## Results for crystals of space group P2/m that contain aluminium: formation energies

For 6 crystals of space group P2/m that contain aluminium, the formation energies were calculated with LDA using Quantum ESPRESSO 7.5. The results are collected in the following table. The mean atomic mass is obtained from the composition and does not depend on the calculations.

| crystal | mean atomic mass (u) | formation energy (eV/atom) |
|---|---|---|
| Al7Co2Ni5 | 43 | −0.6680 |
| YSc2AlN4 | 33 | −1.8992 |
| YAlIn2N4 | 50 | −0.7786 |
| YScAl2N4 | 30 | −1.7260 |
| TiTaAl4 | 56 | −0.3582 |
| Sc2AlInN4 | 36 | −1.4571 |

The highest formation energy in the table belongs to TiTaAl4 (−0.3582 eV/atom), the lowest to YSc2AlN4 (−1.8992 eV/atom). As a rule, the crystals whose formation energy is higher are also those whose mean atomic mass is higher. The tendency is not without exceptions. The tendency does not hold for Al7Co2Ni5 and YAlIn2N4: with −0.6680 eV/atom the formation energy of Al7Co2Ni5 is higher than the −0.7786 eV/atom of YAlIn2N4, while the mean atomic mass of Al7Co2Ni5, 43 u, is lower than that of YAlIn2N4, 50 u. The 3 crystals that contain scandium have a mean formation energy of −1.6941 eV/atom, compared with −0.6016 eV/atom for the remaining ones.